**Crystals that contain beryllium: band gap, basal-plane lattice thermal conductivity at 300 K and linear thermal expansion coefficient at 300 K**

So far, 12 crystals that contain beryllium have been calculated with PBEsol in VASP, and their band gap, basal-plane lattice thermal conductivity at 300 K and linear thermal expansion coefficient at 300 K are listed in the table.

```
crystal           band gap (eV)  basal-plane lattice thermal conductivity at 300 K (W/(m K))  linear thermal expansion at 300 K (×10⁻⁶/K)
BeO (P4_2/mnm)            7.050                                                        169.6                                          4.3
BeS (wurtzite)            3.449                                                        153.8                                          5.8
BeTe (wurtzite)           2.099                                                         69.5                                          7.3
Be2TeSe (P-4m2)           1.699                                                         57.4                                          7.4
Be2TeS (P-4m2)            1.455                                                         57.4                                          7.4
CaBe2As2 (P-3m1)          0.563                                                         34.8                                         11.1
ZnBeSe2 (P-4m2)           2.354                                                         24.6                                          7.4
Zn2BeS3 (P3m1)            2.746                                                         24.4                                          6.5
MgBeSe2 (P3m1)            2.554                                                         16.7                                          7.0
BeSO4 (I-4)               7.001                                                         15.2                                         14.5
LiBeAs (P4/nmm)           0.926                                                         12.4                                         18.9
LiBeP (P4/nmm)            1.056                                                         12.3                                         17.1
```

Where the basal-plane lattice thermal conductivity at 300 K is higher, the linear thermal expansion coefficient at 300 K is usually smaller. Against this trend, Be2TeSe has a higher basal-plane lattice thermal conductivity at 300 K than Zn2BeS3 (57.4 W/(m K) and 24.4 W/(m K)), but its linear thermal expansion coefficient at 300 K of 7.4 ×10⁻⁶/K is larger than the 6.5 ×10⁻⁶/K of Zn2BeS3. The highest basal-plane lattice thermal conductivity at 300 K in the table belongs to BeO, at 169.6 W/(m K), and the lowest to LiBeP, at 12.3 W/(m K).